Calculated values, PET-MAD-S 1.6+D3(BJ) in UPET: elastic constant C13 and elastic constant C11 for 9 crystals that contain lead, one row per crystal.

```
crystal,C13 (GPa),C11 (GPa)
ZnPbSe2 (R3m),8,74
TiPbCl6 (R3),7,25
ZnPbTeSe (R3m),9,64
Si4PbC5 (I-4m2),121,425
ZnPbSe2 (P3m1),17,55
CaPb3I8 (P-3m1),8,29
SiPbP2 (R3m),3,95
ZnSnPbSe4 (I-4),19,40
ZnGePbSe4 (I-4),21,46
```

I get the lowest elastic constant C11 for TiPbCl6 (25 GPa) and the highest elastic constant C11 for Si4PbC5 (425 GPa). The elastic constant C11 does not follow the elastic constant C13 in any obvious way here.